**Computed ionisation energy and electron affinity of films that contain gallium**

This memo reports ionisation energy and electron affinity for 17 films that contain gallium. All values come from PBE calculations in Quantum ESPRESSO. These calculations use structures previously relaxed with PBEsol.

<table>
<tr><th>crystal</th><th>crystal structure</th><th>film</th><th>ionisation energy (eV)</th><th>electron affinity (eV)</th></tr>
<tr><td>AlGaSbP(11-20)</td><td>–</td><td>8 Å, Sb at the surface</td><td>4.2</td><td>4.055</td></tr>
<tr><td>GaAlN2(110)</td><td>P4/mmm</td><td>10.4 Å</td><td>4.3</td><td>3.566</td></tr>
<tr><td>GaAlSb2(11-20)</td><td>R3m</td><td>13.0 Å</td><td>4.6</td><td>4.045</td></tr>
<tr><td>AlGaInSb3(11-20)</td><td>P3m1</td><td>8.9 Å</td><td>4.6</td><td>3.922</td></tr>
<tr><td>AlGaPN(11-20)</td><td>–</td><td>8 Å, N at the surface</td><td>4.9</td><td>4.711</td></tr>
<tr><td>GaAs(110)</td><td>zinc blende</td><td>8.0 Å</td><td>4.9</td><td>3.952</td></tr>
<tr><td>AlGaInAs3(100)</td><td>Imm2</td><td>8.2 Å</td><td>5.0</td><td>4.007</td></tr>
<tr><td>GaBP2(11-20)</td><td>P3m1</td><td>7.0 Å</td><td>5.2</td><td>4.226</td></tr>
<tr><td>GaP(10-10)</td><td>–</td><td>10 Å, P at the surface</td><td>5.2</td><td>3.832</td></tr>
<tr><td>AlGaInN3(010)</td><td>Cm</td><td>14.7 Å</td><td>5.2</td><td>3.958</td></tr>
<tr><td>GaInP2(110)</td><td>I-42d</td><td>8.0 Å</td><td>5.3</td><td>3.977</td></tr>
<tr><td>AlGa2P3(100)</td><td>I-4m2</td><td>7.7 Å</td><td>5.5</td><td>4.234</td></tr>
<tr><td>Al3Ga2AsP4(010)</td><td>Cm</td><td>7.8 Å</td><td>5.5</td><td>4.275</td></tr>
<tr><td>GaAlP2(11-20)</td><td>–</td><td>8 Å, P at the surface</td><td>5.6</td><td>4.279</td></tr>
<tr><td>Ga3AlN4(010)</td><td>Cm</td><td>7.9 Å</td><td>5.8</td><td>3.769</td></tr>
<tr><td>AlGa3O6(0001)</td><td>–</td><td>9 Å, Al at the surface</td><td>6.8</td><td>3.670</td></tr>
<tr><td>NbGaO4(100)</td><td>I-4m2</td><td>7.6 Å</td><td>7.2</td><td>4.178</td></tr>
</table>

We see no clear trend linking the electron affinity to the ionisation energy in these data. For the 3 crystals that contain antimony, the ionisation energy averages 4.5 eV. The rest average 5.5 eV.